Crystals that contain zinc: transverse speed of sound and elastic constant C33

The table lists the transverse speed of sound and elastic constant C33 of 18 crystals that contain zinc. We calculate all values with Stillinger-Weber in LAMMPS.

```
crystal              transverse speed of sound (km/s)  C33 (GPa)
ZnS (P6_3mc)                                     2.33      111.4
ZnCd2HgSe4 (P3m1)                                2.05       91.3
ZnTe (wurtzite)                                  1.89       81.8
Zn3HgSe4 (P3m1)                                  2.02       92.7
ZnCd4Te4Se (I-4m2)                               1.92       68.7
ZnCd2HgTe4 (P-4m2)                               1.69       63.2
Zn3TeS2 (I-4m2)                                  2.48      100.4
Zn2Cd2TeSe3 (R3m)                                2.21       96.7
Zn3Hg2S5 (R3m)                                   2.19      127.2
Zn6CdTe4Se3 (R3m)                                2.13       93.1
ZnHg3Te4 (P-4m2)                                 1.43       60.0
HgZnTe2 (P-4m2)                                  1.54       63.3
Zn5CdTe3S3 (P3m1)                                2.50      111.7
Zn2Cd3Se2S3 (R3m)                                2.78      127.3
Zn2CdHgS4 (P-42m)                                2.27      101.9
CdZnS2 (P-4m2)                                   2.71      106.8
Zn3CdHgS5 (R3m)                                  2.49      129.4
Zn4Hg2Te3Se3 (P3m1)                              1.84       94.0
```

Crystals with a higher transverse speed of sound tend to have a higher elastic constant C33 as well. The trend breaks for Zn3TeS2 and Zn3Hg2S5. Although the transverse speed of sound of Zn3TeS2 is higher (2.48 km/s, compared with 2.19 km/s for Zn3Hg2S5), the elastic constant C33 of Zn3TeS2 is lower (100.4 GPa, compared with 127.2 GPa). The 8 crystals that contain sulfur have a mean transverse speed of sound of 2.47 km/s, while the others average 1.87 km/s.